Results for aluminium vacancies: outward shift of the neighbours and maximum shift of a host atom

This table collects the outward shift of the neighbours and maximum shift of a host atom of 7 aluminium vacancies. Each value was calculated in GPAW with PBE.

```
crystal	crystal structure	defect	mean outward shift of neighbours (Å)	max. shift of a host atom (Å)
Li2AlGaTe4	I-4	Al vacancy, cell of 31 atoms	-0.310	2.74
AlGa2Bi3	P3m1	Al vacancy, cell of 23 atoms	-0.345	0.43
AlGaSbAs	R3m	Al vacancy, +0.8% biaxial strain in the (0001) plane, cell of 27 atoms	-0.119	0.35
TaNbAl6	C2/m	Al vacancy (next to 8 Al, 3 Nb and 1 Ta), cell of 23 atoms	-0.054	0.13
MgAl2	I4/mmm	Al vacancy, cell of 26 atoms	-0.028	0.11
SrAl2Si2	P-3m1	Al vacancy, cell of 29 atoms	-0.063	0.08
AlAs	zinc blende	Al vacancy, cell of 53 atoms	-0.080	0.08
```

For most pairs of crystals, the one with the larger maximum shift of a host atom has the smaller outward shift of the neighbours. The Al vacancy in TaNbAl6 and the Al vacancy in AlAs run against this tendency. The Al vacancy in TaNbAl6 has the larger maximum shift of a host atom of the two (0.13 Å and 0.08 Å), while its outward shift of the neighbours is larger (-0.054 Å and -0.080 Å). The mean maximum shift of a host atom is 1.17 Å among the 3 crystals that contain gallium and 0.10 Å among the others.